Here we look at 9 crystals of space group Cm. Their effective hole mass, effective electron mass and minimum direct gap, given in the table, come from calculations with r2SCAN carried out in the unnamed code.

```
crystal,hole mass (mₑ),electron mass (mₑ),minimum direct gap (eV)
Hf4TeSe2S5,0.4,0.279,0.32
AlIn6As7,0.1,0.028,0.37
AlGaInAs3,0.2,0.069,1.05
Si3Ge11,0.1,0.158,1.08
AlGa2In3P6,0.3,0.216,1.52
YGa3N4,1.6,0.178,2.07
NbVO5,2.2,1.556,2.35
SiC11,0.5,0.612,2.84
YAl3Ga2N6,1.4,0.264,3.15
```

Of all the crystals in the table, NbVO5 has the largest effective electron mass, 1.556 mₑ, and AlIn6As7 the smallest, 0.028 mₑ. Broadly speaking, the crystals with a larger effective hole mass are also those with a larger effective electron mass, though the link is a tendency rather than a rule. YGa3N4 and Hf4TeSe2S5 go against this tendency. YGa3N4 has the larger effective hole mass (1.6 mₑ against 0.4 mₑ), yet its effective electron mass is smaller: 0.178 mₑ against 0.279 mₑ.